## Density and volume per atom for crystals of space group R-3m that contain nickel

For a first look at crystals of space group R-3m that contain nickel, the table shows the density and volume per atom of 10 of them, as calculated with PBEsol in VASP 6.6.1.

| crystal | density (g/cm³) | volume per atom (Å³) |
|---|---|---|
| NaNiO2 | 4.848 | 9.73 |
| MgNi4O8 | 4.870 | 10.15 |
| Al4Ni3Cu | 6.019 | 11.98 |
| Mn2GaTlNi4 | 10.126 | 12.68 |
| Co2Ni3Si10 | 5.001 | 12.72 |
| NiMo | 9.838 | 13.05 |
| Nb7Ni6 | 9.131 | 14.02 |
| Zr2V3Ni | 7.059 | 15.45 |
| In2Ni3Se2 | 8.047 | 16.62 |
| NiIrW4 | 16.370 | 16.67 |

Crystals with a higher density mostly have a larger volume per atom as well. The trend is not followed by Mn2GaTlNi4 and Zr2V3Ni. The density of Mn2GaTlNi4 is higher (10.126 g/cm³, against 7.059 g/cm³ for Zr2V3Ni), while the volume per atom of Mn2GaTlNi4, at 12.68 Å³, is smaller than the 15.45 Å³ of Zr2V3Ni. A useful rule: density equals mean atomic mass over volume per atom. If the mass is in u and the volume in Å³, a factor of 1.6605 turns the result into g/cm³. The largest volume per atom belongs to NiIrW4 (16.67 Å³), and the smallest to NaNiO2 (9.73 Å³).